The table below lists the effective hole mass, lattice parameter a and effective electron mass of 9 crystals of space group P1 that contain oxygen, all calculated with PBE in CP2K 2026.2. Whether every one of these crystals can be made is a question such calculations leave open. Some exist only on paper.

```
crystal,hole mass (mₑ),a (Å),electron mass (mₑ)
Bi6Sb2AsPCl2O8,0.9,6.6859,0.3
LuGaAg2O4,2.1,6.5188,0.4
Ge2SnS4O2,1.0,5.7214,0.4
NaLi7HfO6,2.4,5.5037,0.6
SiGeS3O,1.4,5.3637,1.0
ZrTiSi2N4O2,1.9,5.3009,2.6
Ge2SnS2O4,2.7,5.0482,0.4
TaNbSb2O10,2.6,4.9053,0.7
Si2AsP3O14,2.7,4.4072,0.7
```

Sort the crystals by effective hole mass, and their lattice parameters a mostly run the other way. Compare LuGaAg2O4 with SiGeS3O. The effective hole mass is larger for LuGaAg2O4, 2.1 mₑ against 1.4 mₑ, and still the lattice parameter a of LuGaAg2O4 is larger: 6.5188 Å against 5.3637 Å. Compare NaLi7HfO6 with ZrTiSi2N4O2 and the rule fails again. The effective hole mass is larger for NaLi7HfO6, 2.4 mₑ rather than 1.9 mₑ. The lattice parameter a, however, is larger for NaLi7HfO6: 5.5037 Å, where ZrTiSi2N4O2 has 5.3009 Å. The mean lattice parameter a reaches 5.0239 Å in the 3 crystals that contain silicon and 5.7306 Å in the remaining crystals.